### Crystals of three elements: longitudinal speed of sound, bulk modulus, heat capacity at 300 K and entropy at 298 K

What follows are the calculated longitudinal speed of sound, bulk modulus, heat capacity at 300 K and entropy at 298 K of 13 crystals of three elements. The method was PET-OMAD-S, and the program was UPET 0.3.1.

```
crystal   structure  longitudinal speed of sound (km/s)  bulk modulus (GPa)  isobaric heat capacity at 300 K (J/(K·mol of atoms))  entropy at 298 K (J/(K·mol of atoms))
ZrTiO4     I4_1/amd                               7.610               194.3                                                    19                                   19.0
ScInN2          R3m                               6.113               136.4                                                    19                                   19.8
ZrTa2C3        Immm                               6.388               276.8                                                    19                                   20.1
HfTaC2       P4/mmm                               5.959               267.5                                                    19                                   20.3
Zr4PN3        Pm-3m                               7.132               203.7                                                    21                                   23.8
SrCaO2       P4/mmm                               6.516                98.2                                                    23                                   25.8
NbAsP            Cm                               6.075               134.5                                                    23                                   26.1
WSiGe          I4mm                               6.020               199.8                                                    23                                   26.5
LuCu2Si2     I4/mmm                               4.951               118.5                                                    23                                   31.0
Be3HgTe4      P-43m                               3.819                54.5                                                    22                                   33.3
SrPd2P2      I4/mmm                               5.125               113.0                                                    24                                   33.6
NbCu3Te4      P-43m                               2.988                34.2                                                    24                                   40.0
SrPb3S4       Pm-3m                               3.663                53.6                                                    25                                   43.2
```

The bulk modulus is highest for ZrTa2C3 (276.8 GPa) and lowest for NbCu3Te4 (34.2 GPa). As a rule, the entropy at 298 K is lower where the bulk modulus is higher.

HfTaC2 and ZrTiO4 break the pattern. The bulk modulus of HfTaC2, 267.5 GPa, is higher than the 194.3 GPa of ZrTiO4. Even so, its entropy at 298 K is higher: 20.3 J/(K·mol of atoms) against 19.0 J/(K·mol of atoms). One more pair runs against the pattern, Zr4PN3 and ScInN2. Of the two, Zr4PN3 has the higher bulk modulus, 203.7 GPa against 136.4 GPa. Its entropy at 298 K is still higher, at 23.8 J/(K·mol of atoms) compared with 19.8 J/(K·mol of atoms) for ScInN2.